Listed here are 11 point defects in crystals that contain fluorine, each with its gap between filled and empty levels and substitution energy as calculated in VASP 6.6.1 at the r2SCAN level.

```
crystal	crystal structure	defect	gap between filled and empty levels (eV)	substitution energy (eV)
RbCdF3	cubic perovskite	In-doped, cell of 35 atoms	0.0	0.545
YF3	ReO3 type	In-doped, cell of 32 atoms	6.9	6.528
YScF6	Fm-3m	Zr-doped, cell of 32 atoms	0.0	3.400
CdSnF6	R-3	Ga-doped, cell of 32 atoms	0.0	0.729
Cd2HgF6	P-3m1	In-doped, cell of 36 atoms	0.0	-0.853
CaF2	fluorite	Pd-doped, cell of 24 atoms	1.9	9.107
LiF	rock salt	S-doped, cell of 54 atoms	0.0	8.220
AlF3	R-3c	Cl-doped, cell of 32 atoms	7.1	4.108
Y2PF3	Cmmm	C-doped, cell of 24 atoms	1.1	3.568
BaF2	fluorite	Sr-doped, cell of 24 atoms	7.2	0.014
MnNiF6	R-3	Sn-doped, cell of 32 atoms	1.7	-0.057
```

No clear trend links the substitution energy to the gap between filled and empty levels in the data shown here.